The table below lists the lattice parameter b, minimum direct gap, volume per atom and lattice parameter c of 6 crystals of space group Pmc2_1 that contain tellurium, all calculated with r2SCAN in the unnamed plane-wave code.

```
crystal,b (Å),minimum direct gap (eV),volume per atom (Å³),c (Å)
HgCdTe2,8.0201,0.33,35.407,7.6103
MgCdTe2,7.9568,2.06,34.530,7.5315
ZnCdTe2,7.7692,1.40,31.788,7.3538
MgZnTe2,7.7268,2.17,31.186,7.2939
CdPbTe2,9.7117,1.82,40.186,7.1633
ZnBeTe2,7.2012,2.33,25.495,6.8426
```

Across the table, the volume per atom ranges from 25.495 Å³ for ZnBeTe2 to 40.186 Å³ for CdPbTe2. Sorting the crystals by volume per atom puts them in exactly the same order as sorting them by lattice parameter b, without a single exception. Averaged over the 3 crystals that contain zinc, the volume per atom is 29.490 Å³, whereas the remaining crystals average 36.708 Å³.